We calculate the minimum direct gaps of 18 crystals that contain cadmium with mBJ, running VASP 6.6.1, and collect the results in this table. We take the crystal structures from relaxations carried out with PBE. The calculations do not produce the mean atomic mass. We compute it from the formula.

| crystal | minimum direct gap (eV) | mean atomic mass (u) |
|---|---|---|
| K2CdSe2O6 (R-3m) | 5.4 | 40.41 |
| Cd2As2O7 (C2/m) | 4.2 | 44.24 |
| Mg2ZnCdS4 (I-42m) | 3.7 | 44.33 |
| MgCd3S4 (P3m1) | 2.9 | 61.22 |
| Be2Cd3S5 (R3m) | 2.8 | 51.56 |
| AlInCdO4 (R3m) | 2.6 | 45.46 |
| MgCdSe2 (P3m1) | 2.5 | 73.66 |
| ZnCd2SeS2 (P3m1) | 2.1 | 72.22 |
| Cd3SeS2 (P3m1) | 2.1 | 80.05 |
| CdSe (wurtzite) | 1.9 | 95.69 |
| ZnCd2Te3 (I-4m2) | 1.8 | 112.17 |
| Zn3CdO4 (P3m1) | 1.8 | 46.57 |
| CdTe (zinc blende) | 1.7 | 120.00 |
| Cd2TeS (P-4m2) | 1.6 | 96.12 |
| Cd2HgSeS2 (P3m1) | 1.3 | 94.75 |
| Cd4HgTe5 (Imm2) | 1.2 | 128.82 |
| Cd2HgSe3 (Imm2) | 1.2 | 110.39 |
| CdHgTeSe (Pmm2) | 0.6 | 129.89 |

K2CdSe2O6 has the largest minimum direct gap in the table, at 5.4 eV, and CdHgTeSe has the smallest, at 0.6 eV. As a rule, though not without exceptions, the mean atomic mass is lower where the minimum direct gap is larger. MgCdSe2 and Zn3CdO4 run against this tendency: MgCdSe2 has the larger minimum direct gap (2.5 eV against 1.8 eV), yet its mean atomic mass is higher (73.66 u against 46.57 u). The mean minimum direct gap is 1.1 eV among the 4 crystals that contain mercury and 2.6 eV among the others.